# Lattice parameter c, density and minimum direct gap of crystals of space group R32 that contain oxygen

For 9 crystals of space group R32 that contain oxygen, the lattice parameter c, density and minimum direct gap were computed at the LDA level in the unnamed plane-wave code and are listed here.

| crystal | c (Å) | density (g/cm³) | minimum direct gap (eV) |
|---|---|---|---|
| MgHfAl2O6 | 12.3007 | 6.446 | 3.9 |
| MgZrAl2O6 | 12.3330 | 4.832 | 3.8 |
| BaHfAl2O6 | 12.9218 | 7.434 | 3.3 |
| SrSc2ZrO6 | 13.4814 | 5.021 | 3.1 |
| BaZrAl2O6 | 12.9315 | 6.024 | 3.1 |
| SrSc2TiO6 | 13.7962 | 4.465 | 2.3 |
| MgAl2SnO6 | 12.5806 | 5.244 | 1.7 |
| BaTiAl2O6 | 13.1022 | 5.393 | 1.7 |
| SrSc2SnO6 | 13.7849 | 5.293 | 1.4 |

SrSc2TiO6 came out with the largest lattice parameter c, 13.7962 Å, while MgHfAl2O6 had the smallest lattice parameter c, 12.3007 Å. As a tendency, a larger minimum direct gap went with a smaller lattice parameter c in this table. Comparing SrSc2ZrO6 with MgAl2SnO6 gave an exception. SrSc2ZrO6 had a larger minimum direct gap, 3.1 eV against 1.7 eV, and still a lattice parameter c that was larger, 13.4814 Å against 12.5806 Å. The 3 crystals that contain strontium had a mean lattice parameter c of 13.6875 Å, the others one of 12.6950 Å. Replacing one element by heavier members of its group gave the series BaTiAl2O6 13.1022 Å, BaZrAl2O6 12.9315 Å, BaHfAl2O6 12.9218 Å. The lattice parameter c decreased at each step.